# Comparison of crystals that contain zirconium by density, Young's modulus and bulk modulus

We calculated the density, Young's modulus and bulk modulus of 14 crystals that contain zirconium with MACE-MPA-0+D3(BJ) in MACE and list the results below.

| crystal | density (g/cm³) | Young's modulus (GPa) | bulk modulus (GPa) |
|---|---|---|---|
| ZrHf5Si2O16 (I-4m2) | 8.5 | 247 | 244.0 |
| Ba2Sr2ZrHf3O12 (P-1) | 7.4 | 225 | 157.8 |
| BaZrO3 (cubic perovskite) | 6.1 | 225 | 156.3 |
| ZrO2 (P4_2/nmc) | 5.9 | 143 | 190.3 |
| Y2ZrZnO6 (P2_1/c) | 5.7 | 193 | 164.0 |
| Zr2HfTiO8 (C222) | 5.4 | 110 | 165.6 |
| Zr3HfO8 (Cm) | 5.3 | 125 | 156.9 |
| Y2ZrO5 (C2/c) | 5.0 | 148 | 142.1 |
| ZrZnO3 (C2/m) | 5.0 | 153 | 129.0 |
| ZrBrN (Pmmn) | 4.9 | 70 | 45.4 |
| ZrHfBr8 (P2) | 4.7 | 18 | 11.3 |
| ZrNCl (Pmmn) | 3.9 | 60 | 35.3 |
| Na2CaZrO4 (P1) | 3.9 | 150 | 90.4 |
| ZrTiCl8 (P2) | 2.6 | 20 | 14.8 |

No crystal in the table exceeds ZrHf5Si2O16 in Young's modulus, at 247 GPa, and none falls below ZrHfBr8, at 18 GPa. Crystals with a higher Young's modulus tend to have a higher density as well.

Na2CaZrO4 is an exception: its Young's modulus is higher than that of Zr2HfTiO8 (150 GPa against 110 GPa), yet its density is lower (3.9 g/cm³ against 5.4 g/cm³). A further exception is ZrZnO3, which has a higher Young's modulus than ZrO2 (153 GPa against 143 GPa) but a lower density (5.0 g/cm³ against 5.9 g/cm³). Splitting the table into the 10 crystals that contain oxygen and the rest gives a mean Young's modulus of 172 GPa for the first group and 42 GPa for the second.